Calculated density of states near the Fermi level and work function in sheets that contain tellurium

This table covers 8 sheets that contain tellurium. For each crystal it gives density of states near the Fermi level and work function, as calculated with LDA in GPAW. The structures used here come from an earlier relaxation with PBE+D3(BJ).

```
crystal                     form  DOS within 0.2 eV of the Fermi level (states/eV per atom)  work function (eV)
In2Te3                  2 layers                                                      0.390               5.450
ZrTeSe              single layer                                                      0.272               5.197
ZrTe2    turned 180°, Te over Te                                                      0.313               5.152
IrTe2                   2 layers                                                      0.696               5.050
SiTe2                   2 layers                                                      0.483               5.043
PtTe                    3 layers                                                      0.485               4.766
TaTe2                   3 layers                                                      0.641               4.698
FeTe                    3 layers                                                      0.840               4.392
```

The table shows a tendency. As the work function grows, the density of states near the Fermi level mostly falls. One exception is IrTe2. Its work function of 5.050 eV exceeds the 4.766 eV of PtTe. Its density of states near the Fermi level, 0.696 states/eV per atom, is nevertheless higher than the 0.485 states/eV per atom of PtTe.